# Table of mean nearest-neighbour distance and density for crystals that contain silver

Calculations with r2SCAN in VASP were carried out for 8 crystals that contain silver, and the resulting mean nearest-neighbour distance and density are collected below. The mean atomic mass is not a result of the calculations but follows from the formula.

```
crystal	structure	mean nearest-neighbour distance (Å)	mean atomic mass (u)	density (g/cm³)
Mg2AgAu	Heusler	2.84	88	8.359
Zr2AgC	P6_3/mmc	2.49	76	7.213
Cu2AgSn	Pm	2.68	88	9.304
LiAg3	Cu3Au type	2.86	83	8.308
AgAsS	Pnma	2.32	72	5.088
Al4Ni3Ag	Im-3m	2.55	49	6.363
CuAg2Pb	Pmn2_1	2.82	122	10.807
AlCuAg2	C2/c	2.62	77	8.383
```

At the ends of the range of the density stand CuAg2Pb (10.807 g/cm³) and AgAsS (5.088 g/cm³). Crystals with a higher density tend to have a higher mean atomic mass as well, though not without exceptions. An exception is seen for Al4Ni3Ag and AgAsS: Al4Ni3Ag has the higher density of the two (6.363 g/cm³ against 5.088 g/cm³), yet its mean atomic mass is lower (49 u against 72 u). AgAsS is less dense than Al4Ni3Ag although its atoms are heavier. This is because they take up more room, 23.375 Å³ per atom against 12.784 Å³, and density is mean atomic mass divided by volume per atom. A mean density of 9.498 g/cm³ is obtained for the 3 crystals that contain copper, compared with 7.066 g/cm³ for the rest.